Elastic constant C33, shear modulus and density across crystals that contain potassium

I ran MACE-MPA-0 calculations in MACE on 9 crystals that contain potassium, and the table below collects their elastic constant C33, shear modulus and density.

```
crystal    structure  C33 (GPa)  shear modulus (GPa)  density (g/cm³)
KMg2InS4       I-42m      26.48                11.42              2.6
K5Sr2As3      I4/mmm      29.31                10.59              2.8
Rb2K2Br2O     I4/mmm      31.95                 7.56              2.9
K3PtO2      P4_2/mnm      34.30                 7.06              4.2
KZn4SbO3       P-6m2      62.63                25.36              4.7
KCeTiO4       P4/nmm     117.31                43.41              4.8
KLaGeO4       P4/nmm     137.35                54.09              5.2
KLaZrO4       P4/nmm     146.83                41.89              4.8
KLuSn2O6      P4/mmm     322.56                82.71              6.8
```

On the whole, the shear modulus follows the density: a higher density mostly comes with a higher shear modulus. K3PtO2 and KMg2InS4 do not fit the tendency. With 4.2 g/cm³ against 2.6 g/cm³, K3PtO2 has the higher density, while its shear modulus of 7.06 GPa is lower than the 11.42 GPa of KMg2InS4. The highest shear modulus in the table belongs to KLuSn2O6, at 82.71 GPa, and the lowest to K3PtO2, at 7.06 GPa.

Caveat: calculations of this kind say nothing about whether all of these crystals can be made, and some have only been described on paper.